The table lists the maximum atomic spin moment and distance to the site's neighbours of 7 point defects in crystals that contain arsenic, as calculated with PBEsol in VASP.

```
crystal      crystal structure                             defect  max. spin moment of an atom (μB)  mean distance to neighbours (Å)
KCrAs2S7                    C2         Br-doped, cell of 33 atoms                             2.606                             2.75
As2S3                        –  Cl-doped, sheet, cell of 20 atoms                             0.312                             2.75
Mn3Ni3AsP2                 P-6                           16.7% Bi                             2.607                             2.59
Fe2AsCl                      –                    11.1% Te, sheet                             2.329                             2.51
BaRu2As2                I4/mmm                             25% Cr                             2.190                             2.42
Mg4AsBr3Cl2              P-62m          S-doped, cell of 30 atoms                             0.269                             2.41
SrAs2O6                  P-31m         Si-doped, cell of 27 atoms                             0.106                             1.79
```

For BaRu2As2 with 25% Cr and S-doped Mg4AsBr3Cl2, the values of distance to the site's neighbours lie close together (2.42 Å, 2.41 Å), whereas those of maximum atomic spin moment do not (2.190 μB, 0.269 μB). Where the distance to the site's neighbours is larger, the maximum atomic spin moment is usually larger too. Not all crystals follow this pattern. For Cl-doped As2S3, the distance to the site's neighbours is 2.75 Å and thus larger than the 2.51 Å of Fe2AsCl with 11.1% Te, while the maximum atomic spin moment of Cl-doped As2S3 (0.312 μB) is smaller than that of Fe2AsCl with 11.1% Te (2.329 μB).